Below are calculated values of the Young's modulus and elastic constant C13 for 14 crystals that contain arsenic. The method is r2SCAN, and the program is GPAW 26.7.0.

\begin{tabular}{lrrr}
\hline
crystal & structure & Young's modulus (GPa) & C13 (GPa) \\
\hline
Al4As3P & P-4m2 & 116 & 59 \\
Ga2CdSiAs4 & I-42m & 103 & 53 \\
Be2SiGeAs4 & I-4 & 146 & 51 \\
Ga2CdGeAs4 & I-42m & 98 & 51 \\
Ga2CdSnAs4 & I-42m & 88 & 48 \\
Ga2CdPbAs4 & I-42m & 79 & 46 \\
In2AgAsSe2 & I-4m2 & 47 & 45 \\
CdSnAs2 & I-42d & 67 & 45 \\
Al3In3As5P & P3m1 & 93 & 36 \\
AlIn2As3 & P3m1 & 85 & 34 \\
Y4As2S3 & P-6m2 & 85 & 34 \\
AlInAs2 & P3m1 & 89 & 33 \\
Y4As2Se3 & P-6m2 & 66 & 27 \\
Mg4AsBr5 & P-62m & 28 & 14 \\
\hline
\end{tabular}

The table shows a link between the two properties. A higher Young's modulus mostly comes with a higher elastic constant C13. The tendency fails for AlInAs2 and In2AgAsSe2. Of the two, AlInAs2 has the higher Young's modulus, with 89 GPa against 47 GPa. But the elastic constant C13 of AlInAs2 is lower: 33 GPa against 45 GPa. Consider Ga2CdSiAs4 103 GPa, Ga2CdGeAs4 98 GPa, Ga2CdSnAs4 88 GPa, Ga2CdPbAs4 79 GPa. Only one element changes, going down its group. The Young's modulus drops each time. The Young's modulus ranges from 28 GPa for Mg4AsBr5 to 146 GPa for Be2SiGeAs4.

Not every crystal here has been made. Calculations of this kind cannot tell whether it can be. Some are known only on paper.